Transverse speed of sound, shear modulus, mean nearest-neighbour distance and longitudinal speed of sound across crystals that contain tantalum

This covers 10 crystals that contain tantalum. The transverse speed of sound, shear modulus, mean nearest-neighbour distance and longitudinal speed of sound in the table were all obtained from MACE-MPA-0 calculations in MACE 0.3.16.

| crystal | transverse speed of sound (km/s) | shear modulus (GPa) | mean nearest-neighbour distance (Å) | longitudinal speed of sound (km/s) |
|---|---|---|---|---|
| Ta3Te4 (P6_3/m) | 1.869 | 33.8 | 2.803 | 3.3 |
| LaY5Ta2O14 (C2/m) | 2.945 | 55.6 | 2.111 | 5.6 |
| TaSeN (P2_1/c) | 2.449 | 61.2 | 2.228 | 4.5 |
| BaSrTa2O6 (P4/mmm) | 2.941 | 71.4 | 2.208 | 5.7 |
| HfTaN (Pmn2_1) | 2.600 | 96.7 | 2.199 | 5.0 |
| TaNbN (Cm) | 2.910 | 98.6 | 2.157 | 5.9 |
| TaAl6W (C2/m) | 3.789 | 106.2 | 2.631 | 6.4 |
| TaIr2W (P4/mmm) | 2.726 | 148.8 | 2.763 | 5.1 |
| TaNb3VN5 (Cm) | 4.040 | 148.8 | 2.169 | 7.8 |
| TaNbN2 (C2) | 3.897 | 174.3 | 2.218 | 7.5 |

At the top end for longitudinal speed of sound is TaNb3VN5 with 7.8 km/s. At the bottom is Ta3Te4 with 3.3 km/s. Broadly, the crystals with a higher longitudinal speed of sound are the ones with a higher transverse speed of sound, though there are exceptions.

It doesn't hold for TaNbN and LaY5Ta2O14. With 5.9 km/s against 5.6 km/s, TaNbN has the higher longitudinal speed of sound of the two, yet its transverse speed of sound (2.910 km/s) is lower than that of LaY5Ta2O14 (2.945 km/s). The mean longitudinal speed of sound is 7.1 km/s among the 3 crystals that contain niobium and 5.1 km/s among the remaining ones.

Calculations of this kind can't show whether all of these crystals can be made. A few of them exist only on paper so far.